### Computed band gaps for crystals that contain tin

The table lists the band gaps of 7 crystals that contain tin, calculated with PBEsol in Elk 10.4.9. Structural relaxation was done separately, with rev-vdW-DF2, before these calculations. The column with the mean atomic mass follows from the formula alone.

```
crystal    structure  band gap (eV)  mean atomic mass (u)
MgSnO2          P4mm            1.6                  43.8
PtSn4Te10      P-3m1            0.0                 129.7
MgSnSe2         P4mm            0.2                  75.2
SnO           Pmn2_1            1.3                  67.4
WSnS4          P-6m2            0.0                  71.8
MgSnS2          P4mm            0.6                  51.8
WSnTe4         P-6m2            0.0                 135.5
```

The band gap and the mean atomic mass tend to run in opposite directions: a larger band gap usually comes with a lower mean atomic mass. MgSnSe2 and WSnS4 run against this tendency. The band gap is 0.2 eV for MgSnSe2 and 0.0 eV for WSnS4, but the mean atomic mass of MgSnSe2, 75.2 u, is higher than that of WSnS4, 71.8 u. The series MgSnO2 1.6 eV, MgSnS2 0.6 eV, MgSnSe2 0.2 eV differs in one element only, taken down its group, and the band gap decreases throughout.